# Calculated density of states near the Fermi level, Debye temperature and bulk modulus for crystals that contain niobium

For this report, 12 crystals that contain niobium were studied. Their density of states near the Fermi level, Debye temperature and bulk modulus, as calculated with PBEsol in the unnamed code, are shown in the table. The calculations describe the crystals as they would be, but they do not show whether all of them can be made. Some exist only on paper.

```
crystal    structure  DOS within 0.2 eV of the Fermi level (states/eV per atom)  elastic Debye temperature (K)  bulk modulus (GPa)
Ta2NbN3        P-6m2                                                      0.060                            656              355.01
Nb2Mo2CN3       P3m1                                                      0.259                            788              350.82
TaNb2C3        P-3m1                                                      0.333                            696              328.25
Ta2NbCN2          Pm                                                      0.228                            556              303.16
Zr2HfNbN4      I-4m2                                                      0.382                            615              287.64
NbCo2Mo         Cmmm                                                      0.951                            413              252.18
TaNb4Mo5      P4/mmm                                                      0.640                            385              236.57
Nb5WMo4       P4/mmm                                                      0.638                            378              235.60
NbGaRhRu        P4mm                                                      0.675                            373              232.15
Nb3Al2W3         R32                                                      0.926                            388              214.88
TaNb            Cmmm                                                      1.383                            266              195.58
HfNbGe2       P4/mmm                                                      0.600                            304              138.50
```

On the whole, the density of states near the Fermi level tends to be lower where the bulk modulus is higher. An exception is NbCo2Mo: its bulk modulus is higher than that of HfNbGe2 (252.18 GPa against 138.50 GPa), yet its density of states near the Fermi level is higher (0.951 states/eV per atom against 0.600 states/eV per atom).

Among these crystals, the density of states near the Fermi level is highest for TaNb (1.383 states/eV per atom) and lowest for Ta2NbN3 (0.060 states/eV per atom). The 4 crystals that contain nitrogen have a mean density of states near the Fermi level of 0.232 states/eV per atom, while the others have a mean density of states near the Fermi level of 0.768 states/eV per atom.